Calculated density, band gap and volume per atom of crystals of space group C2/m that contain oxygen

The following table contains density, band gap and volume per atom for 14 crystals of space group C2/m that contain oxygen. The values were calculated with SIESTA 5.4.2 at the LDA level. No calculation is required for the mean atomic mass, which is determined by the formula.

| crystal | density (g/cm³) | mean atomic mass (u) | band gap (eV) | volume per atom (Å³) |
|---|---|---|---|---|
| ZnSiO3 | 5.1 | 28.29 | 3.21 | 9.2 |
| MgZnO2 | 5.5 | 30.42 | 2.41 | 9.2 |
| TiO | 5.2 | 31.93 | 0.00 | 10.2 |
| ZnGeO3 | 6.1 | 37.20 | 1.77 | 10.1 |
| Ga2O3 | 6.0 | 37.49 | 2.32 | 10.3 |
| NbGaO4 | 5.1 | 37.77 | 3.48 | 12.3 |
| AlInO3 | 5.9 | 37.96 | 2.07 | 10.6 |
| HfV3O8 | 6.3 | 38.28 | 0.00 | 10.1 |
| NbNO | 5.1 | 40.97 | 1.65 | 13.2 |
| MgZn2CdSn2O8 | 6.4 | 45.21 | 0.48 | 11.8 |
| ZnSnO3 | 6.2 | 46.42 | 1.53 | 12.5 |
| MgHgPd2O4 | 8.4 | 62.72 | 0.00 | 12.4 |
| CoHgPd2O4 | 9.1 | 67.04 | 0.00 | 12.3 |
| Ba2BiSbO6 | 7.6 | 70.14 | 1.60 | 15.4 |

Along ZnSiO3 3.21 eV, ZnGeO3 1.77 eV, ZnSnO3 1.53 eV, where only one element changes down a group of the periodic table, the band gap decreases steadily. Where the density is higher, the band gap is, as a rule, smaller. Against this trend, the band gap of Ba2BiSbO6 (1.60 eV) is larger than that of TiO (0.00 eV), even though the density of Ba2BiSbO6 (7.6 g/cm³) is higher than that of TiO (5.2 g/cm³).

It cannot be concluded from calculations of this kind that all of these crystals can be made. Some exist only on paper.